## Crystals that contain indium: computed volume per atom, minimum direct gap, formation energy and density

Listed are 11 crystals that contain indium with their volume per atom, minimum direct gap, formation energy and density, all calculated with r2SCAN as implemented in VASP.

| crystal | volume per atom (Å³) | minimum direct gap (eV) | formation energy (eV/atom) | density (g/cm³) |
|---|---|---|---|---|
| Al5In3As8 (P3m1) | 24.9 | 1.10 | -0.508 | 4.50 |
| In5As3P2 (C2) | 27.3 | 0.45 | -0.382 | 5.23 |
| GaInCu2O4 (P-3m1) | 12.3 | 1.47 | -1.390 | 6.31 |
| YInCd2O5 (P6_3/mmc) | 15.3 | 1.44 | -2.119 | 6.15 |
| ScInCu2O4 (C2/m) | 13.3 | 1.58 | -1.968 | 5.46 |
| In6WO12 (R-3) | 12.4 | 2.73 | -1.965 | 7.51 |
| Ga2InAs3 (Imm2) | 24.6 | 0.50 | -0.424 | 5.40 |
| AlGa4InSb6 (Cm) | 30.0 | 0.29 | -0.225 | 5.31 |
| GaInN2 (Pna2_1) | 13.4 | 0.98 | -0.388 | 6.60 |
| Sr2InPO6 (P4/mmm) | 12.3 | 2.49 | -2.356 | 5.64 |
| Sc4InBAs6 (P3m1) | 24.7 | 0.23 | -0.621 | 4.23 |

In general, the volume per atom is smaller where the density is higher. Compare AlGa4InSb6 with Sc4InBAs6: the density is 5.31 g/cm³ against 4.23 g/cm³, while the volume per atom is 30.0 Å³ against 24.7 Å³, so the volume per atom of AlGa4InSb6 is larger despite its higher density.

The higher density of AlGa4InSb6 compared with Sc4InBAs6 comes from heavier atoms, not from closer packing. The mean atomic mass is 95.9 u against 62.9 u, which outweighs the larger volume per atom of AlGa4InSb6. The comparison of GaInN2 with Sr2InPO6 gives one more exception. Although GaInN2 has the higher density of the two, 6.60 g/cm³ against 5.64 g/cm³, its volume per atom of 13.4 Å³ is larger than the 12.3 Å³ found for Sr2InPO6. GaInN2 is denser than Sr2InPO6 although it has the larger volume per atom. Its atoms are heavier on average, 53.1 u against 41.7 u, and since density is mean atomic mass divided by volume per atom, this accounts for the difference.